Surface energy and mean nearest-neighbour distance of films that contain niobium

The table lists the surface energy and mean nearest-neighbour distance of 13 films that contain niobium, which we calculate with PET-OMAD-S in UPET 0.3.1.

```
crystal        crystal structure    film  surface energy (J/m²)  mean nearest-neighbour distance (Å)
LiNbO3(11-20)                R3c   7.7 Å                   1.21                               1.8782
Ti2NbN3(001)              I4/mmm  19.4 Å                   1.32                               2.0929
NbVN2(11-20)                P3m1   9.3 Å                   1.41                               1.8970
NbGa3(100)                I4/mmm   3.8 Å                   1.66                               2.6073
NbWSi4(100)                 C2/m   8.0 Å                   2.14                               2.5725
TaNb(100)                 P2_1/m   8.4 Å                   2.55                               2.6929
Nb2AsP(010)                 Imm2  11.9 Å                   2.55                               2.5154
TaNb2N3(010)                  Cm   7.3 Å                   2.93                               2.1162
TiNbC(11-20)                P3m1   7.6 Å                   2.97                               2.0650
Nb3V2N5(010)                Amm2  21.4 Å                   3.01                               2.1050
Nb2C(11-20)            CdI2 type   7.8 Å                   3.05                               2.1107
ScNbC2(11-20)               R-3m   4.8 Å                   3.35                               2.1570
TaNbC(11-20)                P3m1   6.3 Å                   3.38                               2.1042
```

No consistent trend links the mean nearest-neighbour distance to the surface energy among the crystals listed. Of all crystals listed, TaNb(100) shows the largest mean nearest-neighbour distance, at 2.6929 Å, while LiNbO3(11-20) shows the smallest, at 1.8782 Å.